# Calculated gap between filled and empty levels and defect formation energy of point defects in crystals that contain magnesium

For 19 point defects in crystals that contain magnesium, I computed the gap between filled and empty levels and defect formation energy with VASP at the PBEsol level, and the results are collected in the following table.

```
crystal     crystal structure                                                                       defect  gap between filled and empty levels (eV)  defect formation energy (eV)
Mg2TiGeO6                  R3                                          Ti-on-Ge antisite, cell of 40 atoms                                      3.37                        -4.263
MgZnCdO3                 P3m1                                            Li interstitial, cell of 37 atoms                                      0.00                        -1.247
Mg3Sb2                  P-3m1  Cu interstitial, −1.5% biaxial strain in the (0001) plane, cell of 46 atoms                                      0.00                         0.736
MgSiO3                   C2/m                                             F interstitial, cell of 31 atoms                                      0.00                         1.262
KMgP                   P4/nmm                                             P interstitial, cell of 25 atoms                                      0.00                         1.849
MgCd2AsP                 P3m1                                            Cd interstitial, cell of 31 atoms                                      0.00                         2.129
MgCd5Se3S3                 Pm                                  Se vacancy (next to 4 Cd), cell of 23 atoms                                      1.45                         2.627
MgSiAs2                 I-42d                                            Si interstitial, cell of 33 atoms                                      0.72                         2.671
MgZnAl4O8               F-43m                                             H interstitial, cell of 29 atoms                                      0.75                         2.937
MgZn5Te3S3               P3m1                            Zn-on-Te antisite (site 1 of 3), cell of 36 atoms                                      0.00                         3.277
MgGa4CdO8               F-43m                          O vacancy (next to 1 Cd and 3 Ga), cell of 27 atoms                                      1.03                         3.738
Mg2SiO4                spinel                                             H interstitial, cell of 29 atoms                                      0.00                         4.017
MgZnSn2O6                  R3                            Zn-on-Sn antisite (site 2 of 2), cell of 40 atoms                                      0.00                         4.264
MgZnO2                     Cm                                    O vacancy (site 5 of 6), cell of 23 atoms                                      1.91                         4.367
Mg2SiSnN4                 I-4                            Sn-on-Mg antisite (site 1 of 2), cell of 32 atoms                                      0.09                         4.503
MgScGaO4                  R3m                          O vacancy (next to 1 Ga and 3 Sc), cell of 27 atoms                                      2.26                         4.903
Mg5ZnO6                  Amm2                                    O vacancy (site 5 of 6), cell of 47 atoms                                      1.89                         5.631
MgCdCl4                     –                                          Mg vacancy, sheet, cell of 23 atoms                                      0.02                         8.068
MgCdSn2O6                  R3                                   Sn vacancy (site 2 of 2), cell of 39 atoms                                      0.00                        10.922
```

I find no clear connection between the gap between filled and empty levels and the defect formation energy of these crystals. Averaged over the 3 crystals that contain tin, the defect formation energy is 6.563 eV. For the rest of the table, the mean is 2.669 eV. I treat the defects as neutral and give their energies for exchange of atoms with the pure elements.